This table gives bulk modulus and Young's modulus for 11 crystals that contain aluminium. Calculations done in the unnamed code at the PBEsol level.

| crystal | bulk modulus (GPa) | Young's modulus (GPa) |
|---|---|---|
| YSc2AlN4 (Cm) | 184 | 300 |
| Al3Ga2InN6 (Cm) | 184 | 252 |
| AlFe2Sn (R-3m) | 184 | 245 |
| Al2InN3 (Cmc2_1) | 176 | 225 |
| MnAl (P4/mmm) | 147 | 223 |
| InAlN2 (Cm) | 164 | 202 |
| Al5PtW2 (P4/mmm) | 173 | 190 |
| AlBP2 (P-4m2) | 116 | 184 |
| Ti4Al3 (P6_3/m) | 119 | 170 |
| Al2Ga4Sb3As3 (P3m1) | 60 | 86 |
| AlInBSb3 (Imm2) | 59 | 73 |

Mean bulk modulus for the 4 crystals that contain nitrogen: 177 GPa. For the rest: 123 GPa. Trend: higher Young's modulus, higher bulk modulus. It holds for most rows, not all. MnAl and Al5PtW2 go against this. Young's modulus: 223 GPa for MnAl, 190 GPa for Al5PtW2. Bulk modulus: 147 GPa for MnAl, 173 GPa for Al5PtW2. So MnAl has the higher Young's modulus but the lower bulk modulus.